Calculated maximum gap near the Fermi level, maximum shift of a host atom and defect formation energy of point defects in crystals that contain indium

The table below lists the calculated maximum gap near the Fermi level, maximum shift of a host atom and defect formation energy of 8 point defects in crystals that contain indium. All values were obtained with PBE in the unnamed plane-wave code.

| crystal | crystal structure | defect | max. gap near the Fermi level (eV) | max. shift of a host atom (Å) | defect formation energy (eV) |
|---|---|---|---|---|---|
| MgAlInO4 | R3m | Al interstitial, cell of 29 atoms | 1.940 | 0.9 | 3.4 |
| GaInO3 | R-3 | In interstitial, cell of 41 atoms | 1.135 | 0.5 | 5.6 |
| Zn2Al3InO8 | Cm | Zn interstitial, cell of 29 atoms | 1.233 | 0.4 | 4.5 |
| Al2GaInO6 | Cm | O vacancy (next to 1 Ga), cell of 29 atoms | 2.478 | 0.3 | 3.5 |
| InAs | zinc blende | As vacancy, cell of 31 atoms | 0.419 | 0.2 | 2.1 |
| Ga5InN6 | P3m1 | N vacancy (site 2 of 6), cell of 47 atoms | 1.375 | 0.2 | 1.0 |
| InAlN2 | I-42d | N vacancy, cell of 31 atoms | 1.475 | 0.2 | 2.9 |
| AlInP2 | P-4m2 | Cu interstitial, cell of 33 atoms | 1.135 | 0.1 | 1.8 |

Of all the entries, the In interstitial in GaInO3 reaches the highest defect formation energy, 5.6 eV, whereas the N vacancy in Ga5InN6 shows the lowest, 1.0 eV. The maximum shift of a host atom and the defect formation energy largely move together, so a larger maximum shift of a host atom mostly comes with a higher defect formation energy. An exception is the Al interstitial in MgAlInO4: its maximum shift of a host atom is larger than that of the Zn interstitial in Zn2Al3InO8 (0.9 Å against 0.4 Å), yet its defect formation energy is lower (3.4 eV against 4.5 eV). The mean defect formation energy is 4.2 eV among the 4 crystals that contain oxygen and 1.9 eV among the rest. Each defect is taken as neutral, and its energy refers to exchange of atoms with the pure elements.